For 14 crystals that contain molybdenum, the elastic constant C13, elastic constant C44 and Debye temperature given below were obtained from SevenNet-l3i5 calculations performed in SevenNet 0.13.0.

| crystal | structure | C13 (GPa) | C44 (GPa) | elastic Debye temperature (K) |
|---|---|---|---|---|
| MoTeO6 | P4mm | 20.0 | 59.3 | 630.14 |
| VMo2N3 | R32 | 208.2 | 91.9 | 586.32 |
| ZrMoN2 | P-3m1 | 320.6 | 110.3 | 499.06 |
| TaMoC2 | P-3m1 | 186.9 | 121.8 | 493.95 |
| WMoN2 | P-3m1 | 210.6 | 108.8 | 483.20 |
| VMoC | P3m1 | 169.5 | 72.7 | 458.14 |
| NbCr2MoN2 | P4mm | 121.3 | 34.1 | 414.42 |
| Nb2AlCo7Mo3 | R3m | 182.3 | 60.4 | 410.84 |
| CrMoSiC | R3m | 170.3 | 44.4 | 388.60 |
| TiCo6Mo | P-6m2 | 148.2 | 55.7 | 382.16 |
| NbMoN | P3m1 | 207.9 | 60.5 | 368.80 |
| NiMo | P4/mmm | 237.1 | 112.8 | 345.86 |
| ZrMoS8 | P422 | 17.0 | 25.0 | 321.95 |
| TiCoAuMo | P4mm | 149.3 | 64.5 | 243.85 |

Crystals with a higher elastic constant C13 tend to have a higher elastic constant C44. Comparing WMoN2 with TaMoC2 gives a counterexample. The elastic constant C13 of WMoN2 (210.6 GPa) exceeds that of TaMoC2 (186.9 GPa), while the elastic constant C44 of WMoN2 (108.8 GPa) is lower than that of TaMoC2 (121.8 GPa). With almost equal elastic constant C13, 210.6 GPa for WMoN2 and 207.9 GPa for NbMoN, the two crystals still differ markedly in elastic constant C44, at 108.8 GPa and 60.5 GPa. The elastic constant C44 ranges from 25.0 GPa for ZrMoS8 to 121.8 GPa for TaMoC2. The 3 crystals that contain niobium have a mean elastic constant C44 of 51.7 GPa, the others one of 78.8 GPa.